# Calculated band gap and mean nearest-neighbour distance of crystals of space group Amm2 that contain oxygen

Here are the calculated band gap and mean nearest-neighbour distance of 10 crystals of space group Amm2 that contain oxygen. Method: rev-vdW-DF2, run in CP2K. The mean atomic mass is not a calculated result. It follows from the formula.

```
crystal      mean atomic mass (u)  band gap (eV)  mean nearest-neighbour distance (Å)
Sr3ZrHfTiO9                    48          2.517                               2.1434
BaTiO3                         47          2.179                               2.0770
Zr3HfO8                        48          4.087                               2.0712
CaTiO3                         27          2.163                               1.9887
CeZr3O8                        45          1.938                               2.1337
SrTiO3                         37          1.909                               2.0707
KLaRu2O6                       48          0.000                               2.0984
Zr3SnO8                        43          2.746                               2.0629
RbNbO3                         45          2.255                               2.0911
VIn2PO8                        37          2.528                               1.7198
```

The mean atomic mass and the mean nearest-neighbour distance mostly go together: a higher mean atomic mass usually means a larger mean nearest-neighbour distance. The trend fails for Zr3HfO8 and CeZr3O8. Zr3HfO8 has the higher mean atomic mass of the two, 48 u against 45 u. Still, its mean nearest-neighbour distance is smaller, at 2.0712 Å against 2.1337 Å. Sr3ZrHfTiO9 has the largest mean nearest-neighbour distance, at 2.1434 Å. VIn2PO8 has the smallest mean nearest-neighbour distance, at 1.7198 Å. These results say nothing about whether all the crystals can be made. Some exist only in calculations.